## Data for films that contain zinc: ionisation energy, minimum direct gap, mean nearest-neighbour distance and surface energy

I used GPAW with PBEsol to calculate the ionisation energy, minimum direct gap, mean nearest-neighbour distance and surface energy of 17 films that contain zinc. The table collects the results.

```
crystal           crystal structure    film  ionisation energy (eV)  minimum direct gap (eV)  mean nearest-neighbour distance (Å)  surface energy (J/m²)
ZnGeN2(010)                  Pna2_1  12.8 Å                   6.066                      1.6                                1.881                  1.825
Na2ZnSnO4(010)                 C2/m   6.3 Å                   5.061                      1.4                                2.076                  1.245
ZnSiCS(11-20)                   R3m   6.6 Å                   5.023                      1.4                                1.951                  1.007
Zn3CdO4(11-20)                 P3m1   8.2 Å                   5.919                      0.9                                1.947                  0.862
BaZn2P2(101)                 I4/mmm   7.6 Å                   4.608                      0.7                                2.546                  0.728
ZnSiAs2(110)                  I-42d   4.0 Å                   5.535                      1.2                                2.316                  0.637
Zn2BeSeS2(010)                 Imm2   5.6 Å                   5.686                      2.5                                2.178                  0.602
CaZn2Sb2(11-20)               P-3m1   6.6 Å                   4.043                      0.7                                2.734                  0.585
ZnCd2S3(100)                     C2   6.0 Å                   5.952                      1.9                                2.337                  0.491
CaZnF4(001)                  I4_1/a   8.2 Å                   8.262                      5.1                                1.975                  0.483
MgZnSe2(110)                  I-42d   8.2 Å                   6.021                      2.3                                2.431                  0.449
CdZnS2(11-20)                   R3m   7.9 Å                   6.042                      2.0                                2.327                  0.412
BaSrZnAs2(11-20)               P3m1   8.7 Å                   3.722                      0.9                                2.743                  0.379
ZnBeTeS(010)                     Cm   9.7 Å                   5.666                      2.0                                2.225                  0.347
ZnTe(110)               zinc blende  12.9 Å                   5.141                      1.7                                2.591                  0.343
ZnCd3Se3S(010)                   Cm   6.2 Å                   5.883                      1.9                                2.460                  0.327
ZnInAgTe3(010)                   Cm   6.7 Å                   5.060                      0.9                                2.640                  0.315
```

In most pairs of crystals, the one with the higher ionisation energy also has the larger minimum direct gap. I note ZnGeN2(010) and Zn2BeSeS2(010) as one departure from the rule. The ionisation energy of ZnGeN2(010) (6.066 eV) is higher than that of Zn2BeSeS2(010) (5.686 eV), and still its minimum direct gap, 1.6 eV, is smaller than 2.5 eV. I find another exception in Zn3CdO4(11-20) versus ZnTe(110). The ionisation energy is higher for Zn3CdO4(11-20), 5.919 eV against 5.141 eV, but the minimum direct gap of Zn3CdO4(11-20) (0.9 eV) is smaller than that of ZnTe(110) (1.7 eV).